### Crystals that contain vanadium and their calculated density of states near the Fermi level and density

Below are the density of states near the Fermi level and density of 9 crystals that contain vanadium. They were calculated with PBEsol. The program was VASP.

```
crystal   structure  DOS within 0.2 eV of the Fermi level (states/eV per atom)  density (g/cm³)
V3Cr5        P4/mmm                                                      0.607              7.3
V2GePbO6      Fm-3m                                                      0.360              7.2
ZrVRe          Imma                                                      0.597             11.0
TaVSi2         R-3m                                                      0.787              7.8
Ca2VInO6     P4/mmm                                                      0.073              4.6
VNF            Cmmm                                                      0.409              4.4
Ta2V3C5       P-6m2                                                      0.965              9.5
V2CN           R-3m                                                      0.563              6.1
V5CN4          R-3m                                                      0.776              6.3
```

Among these crystals, the density is highest for ZrVRe (11.0 g/cm³). It is lowest for VNF (4.4 g/cm³). In most cases, the crystal with the higher density of states near the Fermi level also has the higher density. TaVSi2 and ZrVRe go against this tendency. The density of states near the Fermi level of TaVSi2 is higher, at 0.787 states/eV per atom against 0.597 states/eV per atom. Yet its density is lower, at 7.8 g/cm³ against 11.0 g/cm³. The mean density is 5.6 g/cm³ for the 3 crystals that contain nitrogen. It is 7.9 g/cm³ for all other crystals. Compare V3Cr5 with ZrVRe. Their density of states near the Fermi level is close, at 0.607 states/eV per atom and 0.597 states/eV per atom. Their density is clearly different, at 7.3 g/cm³ and 11.0 g/cm³.